For 14 crystals that contain ruthenium, the density of states near the Fermi level and formation energy listed here come from calculations with PBEsol, carried out in the unnamed code. The mean atomic mass shown alongside follows from the formula alone and is not a calculated result.

| crystal | structure | mean atomic mass (u) | DOS within 0.2 eV of the Fermi level (states/eV per atom) | formation energy (eV/atom) |
|---|---|---|---|---|
| TiRu2Si | Heusler | 70 | 0.03 | -0.92 |
| Ni3RuSi4 | R3 | 49 | 0.33 | -0.61 |
| La2ScRuO6 | P4/mmm | 52 | 0.37 | -2.75 |
| Al5Co4Ru | P4/mmm | 47 | 0.39 | -0.62 |
| TiRuMo2N4 | P3m1 | 50 | 0.44 | -0.62 |
| Ba2NaRuO6 | Fm-3m | 49 | 0.49 | -1.92 |
| NbRuN2 | P-3m1 | 55 | 0.59 | -0.18 |
| Ta2VRu2N5 | P-6m2 | 69 | 0.63 | -0.46 |
| AlRu2Mo3 | P4/mmm | 86 | 0.74 | -0.03 |
| Nb3AlRu2 | P4/mmm | 85 | 0.78 | -0.20 |
| AlRu7 | I4/mmm | 92 | 1.12 | 0.02 |
| NbRuMo | P3m1 | 97 | 1.21 | 0.05 |
| HoRu2Ge2 | I4/mmm | 102 | 1.23 | -0.63 |
| GaRu6Sn | P-6m2 | 99 | 1.46 | 0.16 |

Of all the crystals listed, GaRu6Sn has the highest density of states near the Fermi level, namely 1.46 states/eV per atom, and TiRu2Si the lowest, namely 0.03 states/eV per atom. Broadly speaking, a higher density of states near the Fermi level goes hand in hand with a higher mean atomic mass in this table. Not every crystal follows suit. Although Ba2NaRuO6 exceeds TiRu2Si in density of states near the Fermi level, with 0.49 states/eV per atom against 0.03 states/eV per atom, its mean atomic mass of 49 u is lower than that of TiRu2Si, which is 70 u. These calculations say nothing about whether each crystal can be made in practice, and a few of them have so far existed only on paper.